Calculated lattice parameters a of crystals of space group P6_3/mmc that contain silicon

Calculations with optB86b-vdW in VASP gave the lattice parameters a of 6 crystals of space group P6_3/mmc that contain silicon, which are collected in this table. Unlike the other columns, the mean atomic mass followed directly from the chemical formula.

| crystal | a (Å) | mean atomic mass (u) |
|---|---|---|
| SiC | 3.0948 | 20 |
| Si | 3.8396 | 28 |
| AgSiB | 3.4371 | 49 |
| SrZnSi | 4.2815 | 60 |
| BaZnSi | 4.3498 | 77 |
| LaZnSi | 4.2043 | 77 |

The mean atomic mass tended to follow the lattice parameter a. Crystals whose lattice parameter a was larger generally showed a higher mean atomic mass. The tendency did not hold for Si and AgSiB. Si had a lattice parameter a of 3.8396 Å and a mean atomic mass of 28 u, while AgSiB had 3.4371 Å and 49 u, so the larger lattice parameter a came with the lower mean atomic mass. The 3 crystals that contain zinc had a mean lattice parameter a of 4.2785 Å, the others one of 3.4572 Å. The largest lattice parameter a in the table, 4.3498 Å, was found for BaZnSi. The smallest, 3.0948 Å, was found for SiC.